### Point defects in crystals that contain tin and their maximum shift of a host atom and maximum gap near the Fermi level

Calculated values of maximum shift of a host atom and maximum gap near the Fermi level are reported here for 15 point defects in crystals that contain tin. They were obtained with the unnamed plane-wave code at the LDA level.

| crystal | crystal structure | defect | max. shift of a host atom (Å) | max. gap near the Fermi level (eV) |
|---|---|---|---|---|
| Si7SnC8 | F-43m | H interstitial, cell of 33 atoms | 0.203 | 1.15 |
| Si7Ge8Sn | F-43m | Ge-on-Si antisite (site 1 of 2), cell of 32 atoms | 0.038 | 0.27 |
| HfSi2GeSn2N8 | Pm | N vacancy (site 1 of 8), cell of 27 atoms | 0.291 | 0.94 |
| Hf2SiSnO8 | I-4m2 | Hf vacancy (8-fold site), cell of 23 atoms | 0.402 | 2.15 |
| TiSnS4 | I-4 | Ti vacancy, cell of 29 atoms | 0.917 | 0.93 |
| SnPbSeS | – | S-on-Se antisite, sheet, cell of 36 atoms | 0.087 | 1.14 |
| SiGe2SnO8 | C2/m | O vacancy (next to 2 Ge and 1 Sn), cell of 35 atoms | 0.525 | 2.51 |
| BaSrTiSnO6 | Pmm2 | Ti interstitial, cell of 31 atoms | 0.860 | 2.87 |
| SiSn3C4 | P-43m | Sn-on-Si antisite, cell of 32 atoms | 0.227 | 1.58 |
| GeSnSeS3 | C2/m | S vacancy (next to 2 Ge and 1 Sn), cell of 23 atoms | 0.738 | 0.28 |
| Ba2TiSnO6 | Fm-3m | Sn-on-Ti antisite, cell of 40 atoms | 0.057 | 2.89 |
| Sr2HfSnO6 | C2/m | O vacancy (4-fold site), cell of 29 atoms | 0.488 | 2.58 |
| Tl4GeSnF12 | P-3m1 | Cu interstitial, cell of 37 atoms | 0.432 | 1.99 |
| Si3SnC4 | P-43m | Si-on-C antisite, cell of 64 atoms | 0.269 | 1.01 |
| Si11Sn | R3 | Li interstitial, cell of 49 atoms | 0.087 | 0.21 |

The data do not reveal any clear connection between the maximum shift of a host atom and the maximum gap near the Fermi level.